## Calculated work function and density of states near the Fermi level for films with (001) faces

This table holds calculated work function and density of states near the Fermi level for 16 films with (001) faces. The method was PBE, run in VASP 6.6.1. Before these calculations, each crystal structure had been relaxed with PBEsol.

| crystal | crystal structure | film | work function (eV) | DOS within 0.2 eV of the Fermi level (states/eV per atom) |
|---|---|---|---|---|
| FeCo3(001) | – | 14 Å, Fe at the surface | 4.724 | 1.159 |
| WMo2(001) | Fmmm | 19.9 Å | 4.546 | 0.713 |
| Ta2NbC3(001) | Immm | 4.7 Å | 4.174 | 0.703 |
| YSb(001) | rock salt | 18.4 Å | 4.187 | 0.123 |
| BaNi2As2(001) | C2/m | 7.8 Å | 4.039 | 0.592 |
| NbH(001) | I4/mmm | 5.9 Å | 3.805 | 0.983 |
| CoNiSiGe(001) | P2_1 | 4.5 Å | 4.576 | 0.623 |
| Cu(001) | fcc | 8.9 Å | 4.511 | 0.279 |
| Cu2AgSn(001) | Cmcm | 11.0 Å | 4.409 | 0.348 |
| W2Mo5(001) | C2/m | 15.5 Å | 3.928 | 0.735 |
| CaSi(001) | Cmcm | 5.8 Å | 3.494 | 1.089 |
| NiPt2Te3(001) | C2/m | 7.6 Å | 4.639 | 0.374 |
| PtRu2(001) | Immm | 12.2 Å | 4.299 | 1.376 |
| TiTaRu2Ge2(001) | – | 12 Å, Ta at the surface | 3.634 | 0.601 |
| ZrAgGe(001) | I4/mmm | 21.5 Å | 3.535 | 0.414 |
| Fe(001) | bcc | 4.3 Å | 3.833 | 1.201 |

Knowing the density of states near the Fermi level of a crystal here does not help to guess its work function. Of all the crystals here, FeCo3(001) has the largest work function: 4.724 eV. At the other end sits CaSi(001), with 3.494 eV.